Using VASP 6.6.1 at the optB86b-vdW level, the net spin moments per atom were computed for 8 crystals of space group P-6m2, and the table below reports them. The structures used here were relaxed beforehand with PBE+D3(BJ), a separate method from the one used for the properties. While the other values are calculated, the mean atomic mass is simply obtained from the chemical formula.

| crystal | mean atomic mass (u) | net moment per atom (μB) |
|---|---|---|
| ReW3Se8 | 114.1 | 0.000 |
| VWTe2S2 | 92.4 | 0.159 |
| VWSe4 | 91.8 | 0.141 |
| VSnTe2S2 | 81.5 | 0.137 |
| VMoTe2S2 | 77.7 | 0.161 |
| VWS4 | 60.5 | 0.117 |
| VSeS | 54.0 | 0.269 |
| Ti3ReS8 | 48.9 | 0.000 |

No clear connection between the mean atomic mass and the net spin moment per atom can be seen in these results.

Whether every crystal listed here can actually be made is not something these calculations reveal, and some are known only as hypothetical structures.